## Formation energy, density of states near the Fermi level, density and volume per atom of crystals that contain cobalt

I calculated the formation energy, density of states near the Fermi level, density and volume per atom of 13 crystals that contain cobalt with PBE, using VASP 6.6.1, and the table lists the results.

| crystal | formation energy (eV/atom) | DOS within 0.2 eV of the Fermi level (states/eV per atom) | density (g/cm³) | volume per atom (Å³) |
|---|---|---|---|---|
| NaCoCuS2 (P3m1) | -0.48 | 0.69 | 4.1 | 17.181 |
| ZrTaCoSi2 (I-4m2) | -0.45 | 0.67 | 8.0 | 16.000 |
| CoCuAgSn (F-43m) | 0.21 | 0.72 | 9.3 | 15.526 |
| Ta3Co2NiSi3 (P3m1) | -0.33 | 0.42 | 9.8 | 15.196 |
| Al6CoRh (P-6m2) | -0.51 | 0.21 | 4.5 | 14.821 |
| CoNiAs2 (P-3m1) | -0.27 | 0.68 | 7.9 | 14.141 |
| Ga3CoN (R3m) | 0.21 | 0.66 | 6.8 | 13.816 |
| Al3CoPtRh (P4mm) | -0.86 | 0.40 | 9.1 | 13.345 |
| Co5Ru3 (P-6m2) | 0.12 | 1.09 | 10.1 | 12.229 |
| FeCo2Ni4Pt (P4mm) | -0.06 | 0.98 | 10.7 | 11.667 |
| Y2TiCoO6 (P4/mmm) | -2.62 | 0.17 | 5.7 | 11.149 |
| Ca2VCoO6 (P4/mmm) | -2.27 | 0.43 | 4.4 | 10.772 |
| CoNiB2 (Pmc2_1) | -0.31 | 0.60 | 7.3 | 7.933 |

No crystal here exceeds the volume per atom of NaCoCuS2, which is 17.181 Å³, and none falls below that of CoNiB2, which is 7.933 Å³. The volume per atom does not follow the density of states near the Fermi level in any clear way here.